### Crystals that contain oxygen compared by electronic permittivity, mean nearest-neighbour distance and bulk modulus

We start from 11 crystals that contain oxygen. For each of them the table gives the electronic permittivity, mean nearest-neighbour distance and bulk modulus, calculated at the PBEsol level with VASP.

| crystal | structure | electronic relative permittivity | mean nearest-neighbour distance (Å) | bulk modulus (GPa) |
|---|---|---|---|---|
| Ba2CuAgO3 | Cm | 4.7 | 2.05 | 48.31 |
| Mg2SiGeO6 | Cc | 3.2 | 1.75 | 115.25 |
| TaNbP2O10 | P4mm | 4.2 | 1.61 | 130.48 |
| Lu2SeO2 | P-3m1 | 5.6 | 2.34 | 132.38 |
| Na2TaNbO6 | P4/m | 5.8 | 2.08 | 140.29 |
| YOF | R-3m | 3.5 | 2.30 | 144.25 |
| Sc2GaInO6 | R-3 | 4.4 | 2.02 | 145.98 |
| Ba2HfTiO6 | Amm2 | 5.1 | 2.13 | 146.13 |
| Mg4ZnCdO6 | P2/m | 3.9 | 2.12 | 159.43 |
| LuYAl2O6 | R3 | 4.0 | 2.00 | 185.42 |
| ZrNbNO3 | P2_1 | 7.4 | 2.02 | 219.51 |

The bulk modulus is highest for ZrNbNO3, at 219.51 GPa, and lowest for Ba2CuAgO3, at 48.31 GPa. For these crystals, the bulk modulus and the electronic permittivity appear to vary independently of each other.

Calculations of this kind do not tell us whether all of these crystals can be made, and some of them exist only on paper.